Overview of minimum direct gaps in crystals that contain aluminium

The following 6 crystals that contain aluminium were calculated with SCAN in VASP. The table gives their minimum direct gaps. The crystal structures were relaxed with LDA before these calculations. The column for mean atomic mass is derived from the formula of each crystal and involves no calculation.

| crystal | mean atomic mass (u) | minimum direct gap (eV) |
|---|---|---|
| InAlSb2 (P-4m2) | 96.33 | 0.8 |
| TaAlPb2O6 (P4/mmm) | 71.83 | 1.8 |
| AlAgTe2 (I-42d) | 97.51 | 1.6 |
| La2AlGaSe6 (C2/m) | 84.84 | 0.6 |
| LiAlO2 (R-3m) | 16.48 | 7.8 |
| AlGa2In2N5 (R3m) | 46.61 | 2.0 |

Crystals with a larger minimum direct gap tend to have a lower mean atomic mass, though not without exception. AlAgTe2 is an exception to this: its minimum direct gap is larger than that of La2AlGaSe6 (1.6 eV against 0.6 eV), yet its mean atomic mass is higher (97.51 u against 84.84 u). Across the table, LiAlO2 is at the top end of the minimum direct gap range with 7.8 eV, and La2AlGaSe6 is at the bottom end with 0.6 eV.